## Crystals that contain bismuth: formation energy, density and volume per atom

Below are 12 crystals that contain bismuth with their formation energy, density and volume per atom. All values are calculated: PET-OMAD-S, run in UPET.

```
crystal,structure,formation energy (eV/atom),density (g/cm³),volume per atom (Å³)
Cs2AgBiBr6,P4/mmm,-1.192,4.9,36.249
La4BiSb3,Pm-3m,-1.017,6.8,34.537
BaSrHgBi2,P3m1,-0.703,7.8,36.142
Al5BiSb4,I-4m2,-0.070,4.6,29.682
Sr5Bi3,P6_3/mcm,-0.920,5.9,37.200
Zr3Bi,P6_3/mmc,-0.282,9.0,22.191
TlBiBr4,Cmmm,-0.846,5.2,38.898
Al3InBi3As,Cm,0.016,6.1,30.681
CsKAgBiI4Br2,I-4m2,-1.026,4.9,39.546
PdPtSnBi,P3m1,-0.420,12.4,21.105
BiSb,rock salt,0.017,8.8,31.240
BiSb,NiAs type,0.070,8.7,31.675
```

Crystals with a higher formation energy mostly have a smaller volume per atom. BiSb (NiAs type) and PdPtSnBi go against this. BiSb (NiAs type) has the higher formation energy (0.070 eV/atom against −0.420 eV/atom), yet its volume per atom is larger: 31.675 Å³ against 21.105 Å³. I split the table: 3 crystals contain bromine, with a mean formation energy of −1.021 eV/atom. The rest have a mean of −0.368 eV/atom. The formation energy is highest for BiSb (NiAs type), with 0.070 eV/atom, and lowest for Cs2AgBiBr6, with −1.192 eV/atom. I cannot tell from these calculations whether every crystal here can be made. Some of them exist only on paper.